Calculated density of states near the Fermi level and mean nearest-neighbour distance of crystals of space group Pmm2

This brief covers 14 crystals of space group Pmm2. Their density of states near the Fermi level and mean nearest-neighbour distance, as listed in the table, were calculated with PBEsol in VASP.

| crystal | DOS within 0.2 eV of the Fermi level (states/eV per atom) | mean nearest-neighbour distance (Å) |
|---|---|---|
| LiAlSn2O6 | 0.090 | 1.95 |
| GaAgSO | 0.122 | 2.10 |
| Sn5C3 | 0.162 | 2.28 |
| MgCdB2C2 | 0.172 | 1.89 |
| Zr3HfC2N2 | 0.197 | 2.28 |
| Al3Ir | 0.240 | 2.65 |
| TiTa2WSi4 | 0.426 | 2.59 |
| Sc2ZnAuGe2 | 0.444 | 2.60 |
| MoGeSnC | 0.505 | 2.16 |
| AlNi2Cu | 0.541 | 2.47 |
| PdPt3Mo2 | 0.612 | 2.71 |
| CoCu4Ag3 | 0.666 | 2.60 |
| NiPtW2 | 0.705 | 2.68 |
| Co3IrMo4 | 0.921 | 2.60 |

As a rule, though not without exception, the crystals with a higher density of states near the Fermi level also show a larger mean nearest-neighbour distance. AlNi2Cu and Al3Ir run against this tendency. The density of states near the Fermi level of AlNi2Cu is higher (0.541 states/eV per atom against 0.240 states/eV per atom), yet its mean nearest-neighbour distance is smaller (2.47 Å against 2.65 Å). The largest mean nearest-neighbour distance in the table belongs to PdPt3Mo2 (2.71 Å). The smallest belongs to MgCdB2C2 (1.89 Å).